The table below gives the mean nearest-neighbour distance and density of states near the Fermi level of 11 films that contain tantalum, all calculated with PBE in Quantum ESPRESSO 7.5.

| crystal | crystal structure | film | mean nearest-neighbour distance (Å) | DOS within 0.2 eV of the Fermi level (states/eV per atom) |
|---|---|---|---|---|
| TaNb(010) | Cmme | 4.7 Å | 2.71 | 1.424 |
| TaNbV3(110) | – | 8 Å, Nb at the surface | 2.53 | 1.338 |
| TiTa2W3(100) | P2/m | 11.2 Å | 2.67 | 1.171 |
| TaNb2Mo(010) | – | 9 Å, Ta at the surface | 2.78 | 1.033 |
| TaVP2(010) | Imm2 | 4.9 Å | 2.39 | 0.880 |
| Ta2RuRe(110) | Heusler | 4.5 Å | 2.61 | 0.732 |
| Ta5NbC6(010) | C2/m | 4.8 Å | 2.18 | 0.668 |
| TaVC2(11-20) | R-3m | 4.6 Å | 2.08 | 0.615 |
| TiTaAlC(11-20) | R3m | 9.2 Å | 2.27 | 0.513 |
| TaNbC2(11-20) | R-3m | 6.3 Å | 2.13 | 0.434 |
| TiTaO4(010) | Cmmm | 10.2 Å | 1.97 | 0.431 |

Crystals with a larger mean nearest-neighbour distance mostly have a higher density of states near the Fermi level as well, though not without exceptions. Compare TaNb2Mo(010) with TaNbV3(110): mean nearest-neighbour distance 2.78 Å against 2.53 Å, density of states near the Fermi level 1.033 states/eV per atom against 1.338 states/eV per atom. The mean nearest-neighbour distance of TaNb2Mo(010) is larger, and still its density of states near the Fermi level is lower.